## Crystals of two elements: calculated shear modulus and volume per atom

Calculated with LDA in GPAW, the shear modulus and volume per atom of 9 crystals of two elements are collected in the table below. Volumes from LDA tend to be slightly smaller than measured ones, which makes the densities slightly too high.

```
crystal   structure  shear modulus (GPa)  volume per atom (Å³)
WB2          P6/mmm               170.92                   8.5
BN         P6_3/mmc                95.67                   8.6
CuAu3    Cu3Au type                39.04                  15.5
NbW3         P4/mmm               133.24                  15.7
InAg3    Cu3Au type                29.56                  17.0
Au3N      ReO3 type                26.40                  19.0
SiSe2     CdI2 type                28.74                  20.5
LaAs      rock salt                44.04                  27.9
BaIn3    Cu3Au type                24.79                  28.4
```

Volume per atom and shear modulus tend to move in opposite directions here, with some exceptions. Against the tendency, LaAs shows a larger volume per atom than InAg3 (27.9 Å³ vs. 17.0 Å³), while its shear modulus is higher (44.04 GPa vs. 29.56 GPa). At the top of the volume per atom range sits BaIn3 with 28.4 Å³. At the bottom is WB2 with 8.5 Å³. For WB2 and BN, volume per atom is almost identical at 8.5 Å³ and 8.6 Å³, whereas shear modulus differs clearly, at 170.92 GPa and 95.67 GPa.